Calculations with PBEsol+D3(BJ) in VASP gave the densities shown below for 11 crystals that contain iodine. Unlike the other columns, the mean atomic mass is fixed by the formula alone.

| crystal | structure | mean atomic mass (u) | density (g/cm³) |
|---|---|---|---|
| Ba2IBrF2 | P4mm | 86.6 | 5.594 |
| CsSnI3 | cubic perovskite | 126.5 | 4.804 |
| NaI | rock salt | 74.9 | 4.064 |
| GeI2 | CdI2 type | 108.8 | 5.608 |
| LaI | NiAs type | 132.9 | 7.408 |
| LuIO | P4/nmm | 106.0 | 8.390 |
| KI | rock salt | 83.0 | 3.434 |
| CuI | P4/nmm | 95.2 | 6.813 |
| HgI | I4/mmm | 163.7 | 8.610 |
| CuI | Cmcm | 95.2 | 7.046 |
| KI | CsCl type | 83.0 | 3.903 |

As a rule, the density is higher for the crystals whose mean atomic mass is higher. Compare CsSnI3 and CuI (Cmcm). The mean atomic mass is 126.5 u for CsSnI3 and 95.2 u for CuI (Cmcm), and the density is 4.804 g/cm³ for CsSnI3 and 7.046 g/cm³ for CuI (Cmcm). The crystal with the higher mean atomic mass thus has the lower density, against the tendency. The lower density of CsSnI3 compared with CuI (Cmcm), despite heavier atoms, follows from a larger volume per atom: 43.71 Å³ against 22.44 Å³. Density is the ratio of mean atomic mass to volume per atom. The density is highest for HgI, at 8.610 g/cm³, and lowest for KI (rock salt), at 3.434 g/cm³.